**Effective hole mass and band gap of crystals that contain gallium**

We calculated the effective hole mass and band gap of 9 crystals that contain gallium with mBJ, using VASP, and the results are collected in the table. The geometry of each crystal comes from an earlier relaxation with PBE. The mean atomic mass is not a calculated result. It follows directly from the formula.

```
crystal,structure,hole mass (mₑ),mean atomic mass (u),band gap (eV)
Ga4AsP3,Amm2,0.3,56,2.1
AlGa6Sb2As5,Cm,0.2,76,0.8
YAlGaN3,Cm,1.3,38,3.5
Li4AlGa2InO8,C2,2.1,27,4.8
ScAlGaN3,Cmcm,0.5,31,2.8
ScGaAs2,R3m,0.4,66,1.5
Al2GaIn2P5,Cm,0.3,51,2.4
VGaSi2O8,I-4m2,2.1,25,1.9
AlGa2P2N,P3m1,0.3,40,0.7
```

On the whole, crystals with a higher mean atomic mass have a smaller effective hole mass, though there are exceptions. The tendency does not always hold. For ScGaAs2 the mean atomic mass is 66 u, for Al2GaIn2P5 it is 51 u. The effective hole mass of ScGaAs2 is 0.4 mₑ, which is larger than the 0.3 mₑ of Al2GaIn2P5. If we separate out the 3 crystals that contain phosphorus, their mean effective hole mass is 0.3 mₑ, against 1.1 mₑ for the rest.